Below are 11 crystals of two elements. Their densities of states near the Fermi level come from LDA calculations run in GPAW with local orbitals. Before these calculations, the structures had been relaxed with r2SCAN+D3(BJ). The column for mean atomic mass is taken from the formula alone.

```
crystal    structure  DOS within 0.2 eV of the Fermi level (states/eV per atom)  mean atomic mass (u)
SiS           Cmc2_1                                                      0.035                 30.07
HgF         wurtzite                                                      0.301                109.79
TiSe2      CdI2 type                                                      0.338                 68.60
TiSe2         P6_3mc                                                      0.350                 68.60
HgF      zinc blende                                                      0.394                109.79
HgF        rock salt                                                      0.436                109.79
CuBr2           C2/m                                                      0.672                 74.45
TiCl3            R-3                                                      0.675                 38.55
VS2        CdI2 type                                                      0.742                 38.35
BiS2       CdI2 type                                                      0.773                 91.03
BiS2        P6_3/mmc                                                      0.832                 91.03
```

In this table the mean atomic mass and the density of states near the Fermi level show no clear relation. The density of states near the Fermi level ranges from 0.035 states/eV per atom for SiS up to 0.832 states/eV per atom for BiS2 (P6_3/mmc).